### Minimum direct gap, mean nearest-neighbour distance and electron affinity of films with (001) faces

The table lists the minimum direct gap, mean nearest-neighbour distance and electron affinity of 7 films with (001) faces. All values were calculated with r2SCAN in VASP.

```
crystal	crystal structure	film	minimum direct gap (eV)	mean nearest-neighbour distance (Å)	electron affinity (eV)
CaCl2(001)	Pnnm	6.2 Å	5.5	2.642	1.37
ZnS(001)	P4_2/mnm	3.8 Å	3.8	2.197	2.98
ScNbO4(001)	P2/c	7.6 Å	3.2	1.918	3.58
CaSe(001)	rock salt	14.7 Å	2.6	2.943	2.36
BaCeO3(001)	Pnma	6.2 Å	2.4	2.239	2.66
GeSnO4(001)	I4_1/a	8.0 Å	2.0	1.832	6.34
SnSe(001)	rock salt	6.0 Å	1.2	2.686	3.20
```

The largest mean nearest-neighbour distance belongs to CaSe(001), at 2.943 Å. The smallest mean nearest-neighbour distance belongs to GeSnO4(001), at 1.832 Å. The mean nearest-neighbour distance and the electron affinity tend to move in opposite directions. A larger mean nearest-neighbour distance usually comes with a smaller electron affinity. Not every pair fits. For SnSe(001) the mean nearest-neighbour distance is 2.686 Å and the electron affinity is 3.20 eV. For BaCeO3(001) they are 2.239 Å and 2.66 eV. The electron affinity of SnSe(001) is larger, although its mean nearest-neighbour distance is larger.